### Calculated ionisation energy, electron affinity and minimum direct gap of films that contain sodium

For 12 films that contain sodium, the ionisation energy, electron affinity and minimum direct gap were computed with HSE06 using VASP 6.6.1, and the results are collected in the following table. All structures were relaxed beforehand with PBEsol, and these geometries were kept for the present calculations.

```json
[
  {"crystal": "KNaLi2Te2(110)", "crystal structure": "Pmma", "film": "7.0 Å", "ionisation energy (eV)": 4.920, "electron affinity (eV)": 2.418, "minimum direct gap (eV)": 2.50},
  {"crystal": "Na3Bi(0001)", "crystal structure": "P6_3/mmc", "film": "4.8 Å", "ionisation energy (eV)": 2.974, "electron affinity (eV)": 2.393, "minimum direct gap (eV)": 0.58},
  {"crystal": "KNaCl2(001)", "crystal structure": "–", "film": "12 Å, Na at the surface", "ionisation energy (eV)": 7.742, "electron affinity (eV)": 1.790, "minimum direct gap (eV)": 5.97},
  {"crystal": "NaHO(010)", "crystal structure": "P2_1/m", "film": "10.1 Å", "ionisation energy (eV)": 5.293, "electron affinity (eV)": 1.319, "minimum direct gap (eV)": 4.11},
  {"crystal": "NaAsClF5(001)", "crystal structure": "–", "film": "8 Å, Cl at the surface", "ionisation energy (eV)": 9.352, "electron affinity (eV)": 3.909, "minimum direct gap (eV)": 5.45},
  {"crystal": "NaBH4(001)", "crystal structure": "P4_2/nmc", "film": "14.5 Å", "ionisation energy (eV)": 7.718, "electron affinity (eV)": 0.789, "minimum direct gap (eV)": 6.93},
  {"crystal": "KNaZn2P2(11-20)", "crystal structure": "–", "film": "8 Å, Na at the surface", "ionisation energy (eV)": 5.085, "electron affinity (eV)": 2.862, "minimum direct gap (eV)": 2.27},
  {"crystal": "NaLi9O5(311)", "crystal structure": "–", "film": "14 Å, Na at the surface", "ionisation energy (eV)": 3.478, "electron affinity (eV)": 1.088, "minimum direct gap (eV)": 2.52},
  {"crystal": "Na6BiSb(11-20)", "crystal structure": "P-6m2", "film": "10.7 Å", "ionisation energy (eV)": 3.671, "electron affinity (eV)": 2.919, "minimum direct gap (eV)": 0.75},
  {"crystal": "NaSnN(11-20)", "crystal structure": "P6_3mc", "film": "10.0 Å", "ionisation energy (eV)": 3.879, "electron affinity (eV)": 2.561, "minimum direct gap (eV)": 1.32},
  {"crystal": "NaAlO2(11-20)", "crystal structure": "R-3m", "film": "8.6 Å", "ionisation energy (eV)": 6.126, "electron affinity (eV)": 1.607, "minimum direct gap (eV)": 4.54},
  {"crystal": "Na3I2Br(11-20)", "crystal structure": "P-6m2", "film": "6.5 Å", "ionisation energy (eV)": 6.603, "electron affinity (eV)": 2.102, "minimum direct gap (eV)": 4.52}
]
```

The minimum direct gaps range from 0.58 eV for Na3Bi(0001) to 6.93 eV for NaBH4(001). A broad positive relation between minimum direct gap and ionisation energy is observed: a larger minimum direct gap mostly goes with a higher ionisation energy. This does not hold for NaBH4(001) compared with NaAsClF5(001). With a larger minimum direct gap, 6.93 eV versus 5.45 eV, NaBH4(001) nonetheless has a lower ionisation energy, 7.718 eV versus 9.352 eV. A further exception is found for NaLi9O5(311) and KNaZn2P2(11-20): NaLi9O5(311) has the larger minimum direct gap (2.52 eV against 2.27 eV), yet its ionisation energy is lower than that of KNaZn2P2(11-20) (3.478 eV against 5.085 eV).